Minimum direct gaps of crystals that contain lead

B3LYP calculations in the unnamed plane-wave code gave the minimum direct gaps listed here for 7 crystals that contain lead. All crystal structures had been relaxed with another method, PBEsol, before these runs. The mean atomic mass column is derived from the formula, not computed.

| crystal | minimum direct gap (eV) | mean atomic mass (u) |
|---|---|---|
| ZrAl2PbO6 (R32) | 4.30 | 44.84 |
| PbTe (rock salt) | 1.52 | 167.40 |
| CdPb3Te2Se2 (R3m) | 1.48 | 143.39 |
| ZnPb3Te2Se2 (R3m) | 1.37 | 137.52 |
| HgPb3Te3S (Pmm2) | 1.36 | 154.63 |
| PbS (rock salt) | 1.13 | 119.63 |
| PbSe (rock salt) | 1.03 | 143.09 |

Of all entries, ZrAl2PbO6 has the largest minimum direct gap (4.30 eV) and PbSe the smallest minimum direct gap (1.03 eV). In this table, mean atomic mass and minimum direct gap show no clear relation. With one element replaced by the next in its group, the minimum direct gap follows no single direction: PbS 1.13 eV, PbSe 1.03 eV, PbTe 1.52 eV.